The table below lists the minimum direct gap, density, mean nearest-neighbour distance and formation energy of 8 crystals of space group Cmcm that contain oxygen, all calculated with r2SCAN in the unnamed plane-wave code.

```
crystal  minimum direct gap (eV)  density (g/cm³)  mean nearest-neighbour distance (Å)  formation energy (eV/atom)
Cu2O                        1.21            6.060                                 1.86                     -0.3945
Rb2PbO3                     1.84            5.773                                 2.33                     -1.3489
K2PbO3                      1.66            4.912                                 2.26                     -1.3561
Cs2PbO3                     2.06            6.370                                 2.40                     -1.3590
CaCo2O4                     0.96            5.584                                 1.96                     -1.7983
SrBiIO2                     3.76            6.487                                 2.54                     -2.0680
LiTaO3                      4.38            5.606                                 1.90                     -2.7513
Ba2SrO3                     3.12            5.876                                 2.63                     -2.7767
```

In general, the formation energy is lower where the minimum direct gap is larger, with some exceptions. The comparison of Rb2PbO3 with CaCo2O4 runs against this pattern. Although Rb2PbO3 has a larger minimum direct gap (1.84 eV versus 0.96 eV), its formation energy of -1.3489 eV/atom is higher than that of CaCo2O4 (-1.7983 eV/atom). The minimum direct gap increases steadily along the series K2PbO3 1.66 eV, Rb2PbO3 1.84 eV, Cs2PbO3 2.06 eV, in which one element is replaced by the next one down its group. In this set, LiTaO3 stands at the top in minimum direct gap, with 4.38 eV, and CaCo2O4 at the bottom, with 0.96 eV.